The table below lists the electron affinity, band gap and ionisation energy of 6 films that contain caesium, all calculated with optB88-vdW in CP2K 2026.2. The crystal structures had been relaxed with PBEsol before these calculations.

| crystal | crystal structure | film | electron affinity (eV) | band gap (eV) | ionisation energy (eV) |
|---|---|---|---|---|---|
| CsScF4(100) | I-4m2 | 8.1 Å | 1.98 | 6.30 | 8.3 |
| CsCl(001) | – | 14 Å, Cs at the surface | 1.28 | 4.63 | 5.9 |
| CsRbCl2(001) | – | 14 Å, Rb at the surface | 1.62 | 4.53 | 6.2 |
| Cs2HfCl6(111) | Fm-3m | 11.9 Å | 2.72 | 4.32 | 7.0 |
| CsTlCl2(001) | – | 14 Å, Tl at the surface | 2.89 | 3.41 | 6.3 |
| CsAgCl2(001) | – | 14 Å, Ag at the surface | 5.14 | 2.11 | 7.3 |

No crystal in the table exceeds CsScF4(100) in band gap (6.30 eV), and none falls below CsAgCl2(001) (2.11 eV). In most cases, the crystal with the larger electron affinity has the smaller band gap. A counterexample is found in CsScF4(100) and CsCl(001): 1.98 eV against 1.28 eV in electron affinity, so CsScF4(100) has the larger electron affinity, but 6.30 eV against 4.63 eV in band gap, so its band gap is larger.